Values of surface energy and mean nearest-neighbour distance for films that contain silicon

The surface energy and mean nearest-neighbour distance shown here for 13 films that contain silicon come from PET-OMAD-S+D3(BJ) calculations run in UPET.

| crystal | crystal structure | film | surface energy (J/m²) | mean nearest-neighbour distance (Å) |
|---|---|---|---|---|
| Sr2Ca2SiGe(100) | Pmn2_1 | 4.9 Å | 0.811 | 2.93 |
| TiSiO4(110) | Imm2 | 4.9 Å | 1.336 | 1.66 |
| SnSiO4(100) | Pmn2_1 | 5.9 Å | 1.358 | 1.76 |
| ZrSiO4(001) | I4_1/a | 5.3 Å | 1.434 | 1.73 |
| HfSiO4(010) | Cmmm | 6.5 Å | 1.452 | 1.82 |
| Si2N2O(010) | Cmc2_1 | 5.5 Å | 2.381 | 1.64 |
| TiSiC2(11-20) | P3m1 | 6.4 Å | 2.554 | 1.87 |
| WMo2Si6(001) | C222 | 13.2 Å | 2.741 | 2.49 |
| CrSi2(0001) | P6_422 | 8.4 Å | 2.800 | 2.38 |
| Ru2SiGe(100) | P2_1 | 9.5 Å | 2.849 | 2.43 |
| W2MoSi6(001) | C222 | 6.6 Å | 2.936 | 2.52 |
| CoSi(001) | P2_13 | 6.6 Å | 3.092 | 2.27 |
| Si3N4(0001) | P6_3/m | 5.8 Å | 3.116 | 1.66 |

Among these, Sr2Ca2SiGe(100) has the largest mean nearest-neighbour distance (2.93 Å) and Si2N2O(010) has the smallest mean nearest-neighbour distance (1.64 Å). The surface energy doesn't follow the mean nearest-neighbour distance in any obvious pattern across this table. TiSiO4(110) and Si2N2O(010) have nearly the same mean nearest-neighbour distance (1.66 Å and 1.64 Å), but clearly different values of surface energy: 1.336 J/m² and 2.381 J/m².